# Density of states near the Fermi level, distance to the site's neighbours and change in volume per atom calculated for point defects in crystals that contain tungsten

Calculations with LDA, run in GPAW, gave the density of states near the Fermi level, distance to the site's neighbours and change in volume per atom of 16 point defects in crystals that contain tungsten, which are listed in the table.

```
crystal	crystal structure	defect	DOS within 0.4 eV of the Fermi level (states/eV per atom)	mean distance to neighbours (Å)	change in volume (%)
NbW3SeS7	P3m1	14.3% Sb	0.333	2.8720	2.734
Al10WMo	P312	Pb-doped, cell of 36 atoms	0.203	2.8492	2.016
W3MoSi8	P2/m	12.5% As	0.210	2.6378	1.949
WMoSi3Ge	P4mm	16.7% Zn, +2% biaxial strain in the (001) plane	0.377	2.6727	1.384
WSi2	I4/mmm	As-doped, cell of 27 atoms	0.164	2.6321	0.886
HfWN2	P-6m2	25% Zr	0.189	2.3187	0.346
TaWN2	P3m1	25% Mo	0.589	2.0360	0.208
TaCo6W	P-6m2	16.7% Ni, +0.75% biaxial strain in the (0001) plane	0.847	2.5073	0.206
TaWS4	P-3m1	12.5% As	0.325	2.7586	0.174
NbWS4	P-6m2	25% Ta	0.347	2.4231	0.106
W	bcc	3.12% Mo	0.482	2.7090	-0.125
TiAlWC	P-3m1	25% Zn	0.416	2.8738	-0.265
WMoB4	R3m	6.25% C	0.287	1.6760	-0.689
W2Si3C5	P3m1	20% N	0.402	2.0087	-2.066
W3MoTe4Se4	Pm	25% Br	0.303	2.5698	-2.102
W3MoTe6S2	Pm	16.7% Cl	0.279	2.6027	-2.739
```

TaCo6W with 16.7% Ni gave the highest density of states near the Fermi level of all the crystals listed (0.847 states/eV per atom), and As-doped WSi2 gave the lowest density of states near the Fermi level (0.164 states/eV per atom). The values did not reveal any clear link between the change in volume per atom and the density of states near the Fermi level. A mean density of states near the Fermi level of 0.587 states/eV per atom was found for the 3 crystals that contain tantalum, and one of 0.307 states/eV per atom for all others.